# Change in volume per atom, density of states near the Fermi level and distance to the site's neighbours of point defects in crystals that contain germanium

The table lists the change in volume per atom, density of states near the Fermi level and distance to the site's neighbours of 15 point defects in crystals that contain germanium. All values were calculated with r2SCAN in VASP.

```json
[
  {"crystal": "Si4GeC3", "crystal structure": "Amm2", "defect": "As-doped, cell of 32 atoms", "change in volume (%)": -1.5, "DOS within 0.4 eV of the Fermi level (states/eV per atom)": 0.1, "mean distance to neighbours (Å)": 2.26},
  {"crystal": "Si3Ge3SnC", "crystal structure": "Pmm2", "defect": "In-doped, cell of 32 atoms", "change in volume (%)": -1.3, "DOS within 0.4 eV of the Fermi level (states/eV per atom)": 0.1, "mean distance to neighbours (Å)": 2.62},
  {"crystal": "Si4Ge3Sn", "crystal structure": "P3m1", "defect": "P-doped, cell of 32 atoms", "change in volume (%)": -0.7, "DOS within 0.4 eV of the Fermi level (states/eV per atom)": 0.2, "mean distance to neighbours (Å)": 2.40},
  {"crystal": "SiGe3Sn2", "crystal structure": "P3m1", "defect": "In-doped, cell of 24 atoms", "change in volume (%)": -0.2, "DOS within 0.4 eV of the Fermi level (states/eV per atom)": 0.1, "mean distance to neighbours (Å)": 2.59},
  {"crystal": "TiNbGe4", "crystal structure": "F222", "defect": "25% Ta", "change in volume (%)": 0.0, "DOS within 0.4 eV of the Fermi level (states/eV per atom)": 0.3, "mean distance to neighbours (Å)": 2.80},
  {"crystal": "Mo3Ge", "crystal structure": "Pm-3n", "defect": "25% Ga", "change in volume (%)": 0.0, "DOS within 0.4 eV of the Fermi level (states/eV per atom)": 0.5, "mean distance to neighbours (Å)": 2.76},
  {"crystal": "Mo5Ge3", "crystal structure": "I4/mcm", "defect": "16.7% As", "change in volume (%)": 0.1, "DOS within 0.4 eV of the Fermi level (states/eV per atom)": 0.7, "mean distance to neighbours (Å)": 2.64},
  {"crystal": "Co3Pt5Si7Ge", "crystal structure": "Pm", "defect": "7.14% Al", "change in volume (%)": 0.5, "DOS within 0.4 eV of the Fermi level (states/eV per atom)": 0.2, "mean distance to neighbours (Å)": 2.58},
  {"crystal": "SiGe2Sn", "crystal structure": "P3m1", "defect": "25% As, +2% biaxial strain in the (0001) plane", "change in volume (%)": 0.6, "DOS within 0.4 eV of the Fermi level (states/eV per atom)": 0.3, "mean distance to neighbours (Å)": 2.63},
  {"crystal": "WMoSi3Ge", "crystal structure": "P4mm", "defect": "Nb-doped, cell of 24 atoms", "change in volume (%)": 1.0, "DOS within 0.4 eV of the Fermi level (states/eV per atom)": 0.2, "mean distance to neighbours (Å)": 2.65},
  {"crystal": "Si4GeC2", "crystal structure": "R3m", "defect": "Sn-doped, cell of 42 atoms", "change in volume (%)": 1.3, "DOS within 0.4 eV of the Fermi level (states/eV per atom)": 0.2, "mean distance to neighbours (Å)": 2.45},
  {"crystal": "Ti4Si7Ge", "crystal structure": "C2", "defect": "8.33% Hf", "change in volume (%)": 1.3, "DOS within 0.4 eV of the Fermi level (states/eV per atom)": 0.3, "mean distance to neighbours (Å)": 2.74},
  {"crystal": "LaPd2Ge2", "crystal structure": "I4/mmm", "defect": "Ba-doped, cell of 25 atoms", "change in volume (%)": 1.8, "DOS within 0.4 eV of the Fermi level (states/eV per atom)": 0.6, "mean distance to neighbours (Å)": 3.40},
  {"crystal": "Nb5Ge3B", "crystal structure": "P6_3/mcm", "defect": "16.7% Sb", "change in volume (%)": 2.5, "DOS within 0.4 eV of the Fermi level (states/eV per atom)": 0.5, "mean distance to neighbours (Å)": 2.97},
  {"crystal": "GeSn", "crystal structure": "P3m1", "defect": "Sb-doped, cell of 24 atoms", "change in volume (%)": 2.8, "DOS within 0.4 eV of the Fermi level (states/eV per atom)": 0.2, "mean distance to neighbours (Å)": 2.85}
]
```

Crystals with a larger distance to the site's neighbours tend to have a larger change in volume per atom. One exception concerns TiNbGe4 with 25% Ta and Sn-doped Si4GeC2. Of the two, TiNbGe4 with 25% Ta has the larger distance to the site's neighbours, at 2.80 Å compared with 2.45 Å. Its change in volume per atom of 0.0 % is nevertheless smaller than the 1.3 % found for Sn-doped Si4GeC2. With 2.62 Å and 2.63 Å, the distances to the site's neighbours of In-doped Si3Ge3SnC and SiGe2Sn with 25% As are close. Their changes in volume per atom of -1.3 % and 0.6 % are not. The change in volume per atom ranges from -1.5 % for As-doped Si4GeC3 to 2.8 % for Sb-doped GeSn. The mean change in volume per atom is -0.5 % over the 3 crystals that contain carbon. Over all other crystals it is 0.8 %.